**Surface energy and work function computed for films with (111) faces**

13 films with (111) faces were calculated with LDA in VASP. The table gives their surface energy and work function.

```
crystal     crystal structure    film  surface energy (J/m²)  work function (eV)
Au(111)                   fcc   9.3 Å                  1.128               5.605
Li3Sb(111)         Cu3Au type   9.5 Å                  0.520               4.074
LuIn3(111)         Cu3Au type   5.2 Å                  0.963               3.892
InPd3(111)         Cu3Au type   4.5 Å                  1.561               5.205
Ni(111)                   fcc   7.9 Å                  2.508               5.519
YB6(111)                Pm-3m  11.7 Å                  1.689               4.572
AuSn2(111)           fluorite  11.5 Å                  0.539               4.306
PtSn2(111)           fluorite   3.8 Å                  0.814               4.281
ZnPt3(111)         Cu3Au type   4.5 Å                  1.947               5.603
LuMg3(111)         Cu3Au type   5.2 Å                  0.924               3.880
Ru(111)                   fcc  13.0 Å                  2.924               5.385
YSn3(111)          Cu3Au type   5.3 Å                  0.700               4.126
Mg3Cd(111)         Cu3Au type   7.5 Å                  0.663               4.049
```

A higher surface energy tends to go with a larger work function in this set. Compare LuIn3(111) with AuSn2(111): surface energy 0.963 J/m² and 0.539 J/m², work function 3.892 eV and 4.306 eV. Here the higher surface energy comes with the smaller work function.